**Calculated phonon-limited resistivity at 300 K, Young's modulus and density of states near the Fermi level for crystals of four elements**

This table covers 6 crystals of four elements. For each, the phonon-limited resistivity at 300 K, Young's modulus and density of states near the Fermi level were computed with PBEsol. The unnamed code was used.

```
crystal            resistivity from phonons at 300 K (μΩ cm)  Young's modulus (GPa)  DOS within 0.2 eV of the Fermi level (states/eV per atom)
HfTaNb2N4 (P-6m2)                                         24                  503.8                                                      0.183
ZrHf2TaN4 (I-4m2)                                         23                  414.7                                                      0.349
RuW2MoC4 (Pmm2)                                           24                  623.5                                                      0.376
HfTi2TaN4 (Pmm2)                                          22                  409.9                                                      0.414
AlCuIrRu (P3m1)                                           23                  282.8                                                      0.648
CuPtIrRu (P4mm)                                            7                  378.5                                                      0.699
```

When the crystals are compared, a higher density of states near the Fermi level is usually matched by a lower Young's modulus. RuW2MoC4 is an exception. Its density of states near the Fermi level is higher than that of HfTaNb2N4 (0.376 states/eV per atom against 0.183 states/eV per atom). Yet its Young's modulus, 623.5 GPa, is higher than that of HfTaNb2N4, 503.8 GPa. The Young's modulus ranges from 282.8 GPa for AlCuIrRu to 623.5 GPa for RuW2MoC4.